**Calculated ionisation energy and mean nearest-neighbour distance of films that contain oxygen**

Below are the ionisation energy and mean nearest-neighbour distance of 15 films that contain oxygen, each obtained from an LDA calculation in VASP 6.6.1.

| crystal | crystal structure | film | ionisation energy (eV) | mean nearest-neighbour distance (Å) |
|---|---|---|---|---|
| CO2(100) | P4_12_12 | 9.9 Å | 8.461 | 1.3169 |
| GaPO4(110) | C222_1 | 14.5 Å | 8.780 | 1.5840 |
| TiO2(010) | Pbcn | 8.1 Å | 7.474 | 1.8294 |
| GeO2(101) | rutile | 9.6 Å | 7.802 | 1.8308 |
| ScAlCu2O4(11-20) | P-3m1 | 7.5 Å | 4.527 | 1.8379 |
| MgZnO2(010) | Cm | 8.1 Å | 5.932 | 1.9022 |
| Ta2O5(010) | Cmmm | 6.4 Å | 5.917 | 1.9167 |
| MgZn2CdO4(11-20) | P3m1 | 8.2 Å | 6.096 | 1.9327 |
| HfO2(110) | rutile | 6.8 Å | 7.835 | 1.9684 |
| ZrHfO4(010) | Pmmn | 3.5 Å | 6.331 | 1.9705 |
| MgSnO3(11-20) | R-3 | 5.2 Å | 7.109 | 1.9867 |
| Li3Zn2SbO6(010) | C2/m | 13.4 Å | 5.912 | 1.9993 |
| Mg3Zn2O5(100) | C2/m | 17.1 Å | 4.314 | 2.0177 |
| LaYO3(010) | P2_1/m | 7.5 Å | 4.523 | 2.2020 |
| SrO(110) | rock salt | 9.0 Å | 3.351 | 2.4278 |

- Where the ionisation energy is higher, the mean nearest-neighbour distance is usually smaller.
- One case against the trend: for MgSnO3(11-20) the ionisation energy is 7.109 eV and the mean nearest-neighbour distance is 1.9867 Å, for ScAlCu2O4(11-20) the ionisation energy is 4.527 eV and the mean nearest-neighbour distance is 1.8379 Å. The higher ionisation energy here comes with the larger mean nearest-neighbour distance.
- Likewise, HfO2(110) has a higher ionisation energy than MgZnO2(010) (7.835 eV, 5.932 eV), and still its mean nearest-neighbour distance of 1.9684 Å is larger than the 1.9022 Å found for MgZnO2(010).
- Of all entries, GaPO4(110) shows the highest ionisation energy (8.780 eV) and SrO(110) the lowest ionisation energy (3.351 eV).